Listed below are 7 crystals that contain antimony with their density, volume per atom and effective hole mass, as computed with LDA in CP2K. Values of the mean atomic mass were not calculated but follow from the composition stated in the formula.

<table>
<tr><th>crystal</th><th>structure</th><th>density (g/cm³)</th><th>volume per atom (Å³)</th><th>hole mass (mₑ)</th><th>mean atomic mass (u)</th></tr>
<tr><td>Al4SbAsP2</td><td>Cm</td><td>3.39</td><td>22.46</td><td>0.3</td><td>45.8</td></tr>
<tr><td>B2SbP</td><td>P-4m2</td><td>5.11</td><td>14.16</td><td>0.3</td><td>43.6</td></tr>
<tr><td>Al2Ga4SbAs2P3</td><td>Cm</td><td>4.42</td><td>21.84</td><td>0.2</td><td>58.1</td></tr>
<tr><td>Al4BiSb3</td><td>Pmm2</td><td>4.89</td><td>28.95</td><td>0.2</td><td>85.3</td></tr>
<tr><td>Al2InSb3</td><td>P3m1</td><td>4.91</td><td>30.09</td><td>0.1</td><td>89.0</td></tr>
<tr><td>GaAlSb2</td><td>Cm</td><td>5.03</td><td>28.07</td><td>0.1</td><td>85.1</td></tr>
<tr><td>AlGa2InSb4</td><td>Pm</td><td>5.44</td><td>29.31</td><td>0.1</td><td>96.0</td></tr>
</table>

In general, the volume per atom is larger where the mean atomic mass is higher. Al2Ga4SbAs2P3 departs from this tendency: its mean atomic mass is higher than that of Al4SbAsP2 (58.1 u against 45.8 u), yet its volume per atom is smaller (21.84 Å³ against 22.46 Å³). The 3 crystals that contain phosphorus have a mean volume per atom of 19.49 Å³, the others a mean of 29.11 Å³. The volume per atom is largest for Al2InSb3, at 30.09 Å³, and smallest for B2SbP, at 14.16 Å³.